### Table of maximum atomic spin moments for crystals that contain erbium

For this exercise we computed the maximum atomic spin moments of 13 crystals that contain erbium with PBE, using VASP 6.6.1, and collected the results in the following table. The column with the mean atomic mass is derived from the formula and does not come from the calculations.

```
crystal     structure  mean atomic mass (u)  max. spin moment of an atom (μB)
ErBi        rock salt                188.12                              2.52
ErLu          WC type                171.12                              2.40
ErSb        rock salt                144.51                              2.56
ErAs        rock salt                121.09                              2.63
ErZn        CsCl type                116.32                              2.46
ErNiSb   half-Heusler                115.90                              2.64
ErS          P6_3/mmc                 99.66                              2.25
ErAl2     cubic Laves                 73.74                              2.40
RbErO2           R-3m                 71.18                              2.81
ErTaO4          I-4m2                 68.70                              2.87
ErNbO4           Cmmm                 54.03                              2.87
ErNbO4          I-4m2                 54.03                              2.87
ErVO4           I-4m2                 47.03                              2.88
```

As for the maximum atomic spin moment, the two ends of the range are marked by ErVO4 with 2.88 μB and by ErS with 2.25 μB. Crystals with a larger maximum atomic spin moment tend to have a lower mean atomic mass. You can see an exception in ErBi and ErS: ErBi has the larger maximum atomic spin moment of the two, 2.52 μB compared with 2.25 μB, and still its mean atomic mass (188.12 u) is higher than that of ErS (99.66 u). A further exception is ErAs. Its maximum atomic spin moment of 2.63 μB is larger than that of ErAl2, which has 2.40 μB, but its mean atomic mass is higher, at 121.09 u compared with 73.74 u.